The data set covers 6 crystals that contain lanthanum. For each of them the table gives the elastic constant C44, transverse speed of sound, mean nearest-neighbour distance and density, calculated with PBEsol in GPAW.

```
crystal      structure  C44 (GPa)  transverse speed of sound (km/s)  mean nearest-neighbour distance (Å)  density (g/cm³)
Cs2NaLaCl6       Fm-3m       6.70                               1.7                               2.9449              3.3
CsLaTe2           R-3m      17.59                               1.7                               3.3568              5.3
LaAg         CsCl type      24.00                               1.4                               3.2525              7.7
LaTlSe2           R-3m      26.60                               1.8                               3.0657              6.8
LaIn3       Cu3Au type      36.36                               2.1                               3.3199              7.8
KLaSn2O6        P4/mmm      78.04                               3.7                               2.1805              6.4
```

- In this table KLaSn2O6 reaches the highest elastic constant C44, 78.04 GPa, while Cs2NaLaCl6 has the lowest elastic constant C44, 6.70 GPa.
- I see a tendency for crystals with a higher transverse speed of sound to have a higher elastic constant C44 too, with some exceptions.
- Cs2NaLaCl6 has a higher transverse speed of sound than LaAg (1.7 km/s against 1.4 km/s), yet its elastic constant C44 is lower (6.70 GPa against 24.00 GPa).